Here are 15 crystals that contain phosphorus, each with its elastic constant C13, shear modulus, elastic constant C11 and elastic constant C12. The numbers come from calculations with PBEsol, run in the unnamed plane-wave code.

| crystal | structure | C13 (GPa) | shear modulus (GPa) | C11 (GPa) | C12 (GPa) |
|---|---|---|---|---|---|
| Li2CuPS4 | I-4 | 42.31 | 19 | 68.71 | 33 |
| In3Sb2P | P3m1 | 28.69 | 22 | 80.42 | 33 |
| Ba2Ag2BiP | P-6m2 | 25.18 | 26 | 99.86 | 48 |
| In2AsP | R-3m | 62.46 | 32 | 119.44 | 51 |
| Al2InAsP2 | P3m1 | 40.97 | 38 | 133.12 | 50 |
| AlInP2 | P-4m2 | 59.64 | 38 | 136.38 | 36 |
| Al3As2P | P3m1 | 40.66 | 42 | 140.39 | 49 |
| Al3Ga2InP6 | P3m1 | 41.40 | 43 | 144.70 | 56 |
| Al3AsP2 | P3m1 | 43.76 | 44 | 148.52 | 53 |
| GaAlP2 | P-4m2 | 63.35 | 49 | 160.71 | 34 |
| In6PN5 | P3m1 | 78.90 | 41 | 176.50 | 92 |
| LaCrPO | P4/nmm | 68.43 | 49 | 177.73 | 56 |
| YSc2InP4 | I4/mmm | 46.90 | 50 | 200.17 | 38 |
| GaPd5P | P4/mmm | 136.02 | 75 | 271.69 | 179 |
| Ti3Mo3P4C2 | P-3m1 | 153.86 | 126 | 346.71 | 102 |

As a rule, the elastic constant C11 is higher where the elastic constant C12 is higher. In2AsP and GaAlP2 go against this tendency. In2AsP has the higher elastic constant C12, 51 GPa against 34 GPa. Yet its elastic constant C11 is lower, 119.44 GPa against 160.71 GPa. The 3 crystals that contain gallium have a mean elastic constant C12 of 90 GPa. The others average 53 GPa. Calculations like these cannot tell whether every one of these crystals can actually be made. Some of them exist only on paper.